# Point defects in crystals that contain nitrogen: calculated defect formation energy and outward shift of the neighbours

I calculated the defect formation energy and outward shift of the neighbours of 9 point defects in crystals that contain nitrogen with PBE, using the unnamed code, and collect the results in the table below.

<table>
<tr><th>crystal</th><th>crystal structure</th><th>defect</th><th>defect formation energy (eV)</th><th>mean outward shift of neighbours (Å)</th></tr>
<tr><td>Si3Ge3N8</td><td>Cc</td><td>Si-on-Ge antisite (site 2 of 3), cell of 28 atoms</td><td>−2.309</td><td>−0.09</td></tr>
<tr><td>WMoN2</td><td>Imm2</td><td>W-on-Mo antisite, cell of 32 atoms</td><td>0.473</td><td>−0.03</td></tr>
<tr><td>AlW3Mo2N6</td><td>Cm</td><td>Mo vacancy (site 2 of 2), cell of 35 atoms</td><td>−0.122</td><td>−0.01</td></tr>
<tr><td>MoN</td><td>P6_3mc</td><td>Mo vacancy (site 1 of 2), cell of 31 atoms</td><td>0.169</td><td>0.00</td></tr>
<tr><td>ZrHfN2</td><td>C2/m</td><td>N vacancy (next to 2 Hf and 4 Zr), cell of 31 atoms</td><td>2.969</td><td>0.05</td></tr>
<tr><td>Ti5Nb2N7</td><td>C2/m</td><td>Ti vacancy (site 1 of 3), cell of 41 atoms</td><td>2.368</td><td>0.06</td></tr>
<tr><td>Hf2Ti4C3N3</td><td>C2</td><td>Ti vacancy (site 1 of 2), cell of 35 atoms</td><td>5.184</td><td>0.11</td></tr>
<tr><td>TiNb3N4</td><td>P-6m2</td><td>Ti vacancy, cell of 31 atoms</td><td>2.971</td><td>0.11</td></tr>
<tr><td>Hf5GeN8</td><td>I-4</td><td>Hf vacancy (site 1 of 2), cell of 27 atoms</td><td>11.008</td><td>0.43</td></tr>
</table>

The defect formation energy ranges from −2.309 eV for the Si-on-Ge antisite in Si3Ge3N8 to 11.008 eV for the Hf vacancy in Hf5GeN8. The defect formation energy and the outward shift of the neighbours broadly go together in this table. A higher defect formation energy usually comes with a larger outward shift of the neighbours. An exception is the W-on-Mo antisite in WMoN2: its defect formation energy of 0.473 eV is higher than that of the Mo vacancy in AlW3Mo2N6 (−0.122 eV), but its outward shift of the neighbours is smaller, −0.03 Å compared with −0.01 Å. Of the crystals in the table, 3 contain hafnium. Their defect formation energy averages 6.387 eV, against 0.592 eV for all others.

I considered neutral defects only, with energies given relative to the pure elements as the reservoirs for added or removed atoms.